Computed values of density of states near the Fermi level and maximum atomic spin moment for palladium vacancies

The following table gives the calculated density of states near the Fermi level and maximum atomic spin moment of 9 palladium vacancies. The calculations were carried out with PBEsol in the unnamed code.

| crystal | crystal structure | defect | DOS within 0.4 eV of the Fermi level (states/eV per atom) | max. spin moment of an atom (μB) |
|---|---|---|---|---|
| CoNi9Pd2 | P4/mmm | Pd vacancy, cell of 47 atoms | 1.4 | 1.858 |
| NiPd | C2/m | Pd vacancy (next to 10 Ni and 2 Pd), cell of 23 atoms | 1.5 | 0.862 |
| FePd3 | Cu3Au type | Pd vacancy, cell of 31 atoms | 1.0 | 3.280 |
| Mn2PdIr | C2/m | Pd vacancy, cell of 31 atoms | 1.0 | 3.092 |
| Fe4CoNi2Pd | Amm2 | Pd vacancy, cell of 31 atoms | 1.0 | 2.710 |
| LiMnPd2 | Heusler | Pd vacancy, cell of 31 atoms | 0.3 | 3.868 |
| MnPd2 | Pnma | Pd vacancy (site 2 of 2), cell of 23 atoms | 0.5 | 3.795 |
| FeNi4Pd2Pt | P4mm | Pd vacancy, cell of 31 atoms | 1.2 | 2.971 |
| MnPd5Si | P4/mmm | Pd vacancy (11-fold site), cell of 27 atoms | 0.4 | 3.915 |

The density of states near the Fermi level ranges from 0.3 states/eV per atom for the Pd vacancy in LiMnPd2 to 1.5 states/eV per atom for the Pd vacancy in NiPd. A tendency is seen for the maximum atomic spin moment to decrease as the density of states near the Fermi level increases: crystals with a higher density of states near the Fermi level mostly show a smaller maximum atomic spin moment. Comparison of the Pd vacancy in FeNi4Pd2Pt with the Pd vacancy in Fe4CoNi2Pd shows a departure from this pattern. The density of states near the Fermi level of the Pd vacancy in FeNi4Pd2Pt is higher (1.2 states/eV per atom compared with 1.0 states/eV per atom), whereas its maximum atomic spin moment is larger (2.971 μB compared with 2.710 μB). Averaged over the 4 crystals that contain manganese, the density of states near the Fermi level amounts to 0.6 states/eV per atom. For the rest of the table the corresponding mean is 1.2 states/eV per atom.